For 6 crystals of space group P4/nmm that contain oxygen, the formation energy, maximum atomic spin moment and band gap were calculated with r2SCAN in VASP. The values are collected in the following table. The mean atomic mass in the table is not a calculated result but follows directly from the chemical formula.

| crystal | formation energy (eV/atom) | mean atomic mass (u) | max. spin moment of an atom (μB) | band gap (eV) |
|---|---|---|---|---|
| ZnCuO2 | -1.0802 | 40 | 0.616 | 0.0 |
| CdCoO2 | -1.0485 | 51 | 2.667 | 0.0 |
| LaMnPO | -2.2732 | 60 | 3.854 | 1.0 |
| LaMnAsO | -2.2428 | 71 | 3.981 | 1.0 |
| LaMnSbO | -2.0625 | 83 | 4.056 | 0.7 |
| LaMnBiO | -1.9247 | 105 | 4.124 | 0.6 |

Every crystal holds the same position in the ranking by maximum atomic spin moment as in the ranking by mean atomic mass. When one element is exchanged for the next member further down its group, as in LaMnPO 3.854 μB, LaMnAsO 3.981 μB, LaMnSbO 4.056 μB, LaMnBiO 4.124 μB, the maximum atomic spin moment grows each time.